Calculated volume per atom, density and static permittivity across crystals of space group R3m that contain oxygen

We computed volume per atom, density and static permittivity with r2SCAN+D3(BJ)-ATM in the unnamed code for 11 crystals of space group R3m that contain oxygen, and the table gives the results. Unlike the other columns, the mean atomic mass needs no calculation, since the formula fixes it.

| crystal | mean atomic mass (u) | volume per atom (Å³) | density (g/cm³) | static relative permittivity |
|---|---|---|---|---|
| BaSrTi2O6 | 41.7 | 12.376 | 5.59 | 87.16 |
| NaNbO3 | 32.8 | 12.373 | 4.40 | 60.39 |
| BaTiO3 | 46.6 | 12.900 | 6.00 | 43.66 |
| KNbO3 | 36.0 | 12.908 | 4.63 | 37.14 |
| RbKNb2O6 | 40.6 | 13.236 | 5.10 | 27.73 |
| CsKNb2O6 | 45.4 | 13.978 | 5.39 | 17.66 |
| MgZn3SiSnO8 | 35.4 | 10.499 | 5.59 | 12.90 |
| MgZnO2 | 30.4 | 11.720 | 4.31 | 6.99 |
| KBrO3 | 33.4 | 16.532 | 3.35 | 6.21 |
| K2BrClO6 | 29.0 | 16.232 | 2.96 | 5.78 |
| KClO3 | 24.5 | 15.762 | 2.58 | 5.26 |

There is a clear tendency in the table for a higher density to come with a higher static permittivity. The tendency does not hold for MgZn3SiSnO8 and NaNbO3. The density is 5.59 g/cm³ for MgZn3SiSnO8 and 4.40 g/cm³ for NaNbO3, while the static permittivity is 12.90 and 60.39 respectively, so the static permittivity of MgZn3SiSnO8 is lower.